# Survey of crystals of three elements with respect to effective hole mass, effective electron mass and band gap

For 10 crystals of three elements, the effective hole mass, effective electron mass and band gap were calculated with AM05 using SIESTA 5.4.2. The results are collected in the following table. The crystal structures used in these calculations had previously been relaxed with PBEsol.

<table>
<tr><th>crystal</th><th>structure</th><th>hole mass (mₑ)</th><th>electron mass (mₑ)</th><th>band gap (eV)</th></tr>
<tr><td>Ga5As4P</td><td>I-4m2</td><td>0.1</td><td>0.1</td><td>0.862</td></tr>
<tr><td>Zn7CdO8</td><td>Amm2</td><td>0.4</td><td>0.1</td><td>0.632</td></tr>
<tr><td>HfGeO4</td><td>Pmmn</td><td>1.7</td><td>0.3</td><td>1.085</td></tr>
<tr><td>MnGeO3</td><td>R-3</td><td>2.3</td><td>0.3</td><td>1.113</td></tr>
<tr><td>GaBiS3</td><td>P2_1/m</td><td>1.8</td><td>0.4</td><td>1.244</td></tr>
<tr><td>Si2SnO6</td><td>C2</td><td>2.9</td><td>0.6</td><td>3.358</td></tr>
<tr><td>LaAlSe3</td><td>R-3c</td><td>0.3</td><td>0.7</td><td>0.705</td></tr>
<tr><td>ZrSi2O6</td><td>C2</td><td>4.2</td><td>0.8</td><td>5.333</td></tr>
<tr><td>Hf3Si3N8</td><td>R3</td><td>1.5</td><td>1.0</td><td>2.692</td></tr>
<tr><td>LaYO3</td><td>P-3m1</td><td>8.2</td><td>1.0</td><td>3.936</td></tr>
</table>

There is a general tendency for the effective hole mass to be larger in crystals with a larger band gap. One departure from the trend concerns Ga5As4P and Zn7CdO8. With a band gap of 0.862 eV, Ga5As4P lies above Zn7CdO8 at 0.632 eV, but its effective hole mass, 0.1 mₑ, is smaller than that of Zn7CdO8, 0.4 mₑ. No crystal in the table exceeds the band gap of ZrSi2O6, which is 5.333 eV, and none falls below that of Zn7CdO8, which is 0.632 eV.